Values of net spin moment per atom and band gap obtained for crystals of four elements

Calculations with r2SCAN0 in VASP 6.6.1 gave the net spin moment per atom and band gap of 6 crystals of four elements, which are collected in the table below. The crystal structures had been relaxed with r2SCAN before these calculations were made. The mean atomic mass given in the table was not a result of the calculations but followed from the chemical formula.

```
crystal,net moment per atom (μB),mean atomic mass (u),band gap (eV)
TaFePb2O6 (Fm-3m),0.500,75,4.23
La2AlFeO6 (C2/m),0.500,46,5.02
K4MgNi3F12 (Im-3m),0.300,29,7.32
K4Mg3NiF12 (Im-3m),0.100,26,8.75
K2MgNiF6 (P4/mmm),0.200,28,7.89
CaMgNi4O8 (I-4),0.286,31,2.83
```

Splitting the table gave a mean net spin moment per atom of 0.200 μB for the 3 crystals that contain potassium and of 0.429 μB for the others. A higher mean atomic mass was usually found in the crystals whose net spin moment per atom was larger. Compared with CaMgNi4O8, K4MgNi3F12 had a larger net spin moment per atom, 0.300 μB against 0.286 μB, and yet a lower mean atomic mass, 29 u against 31 u, contrary to the tendency.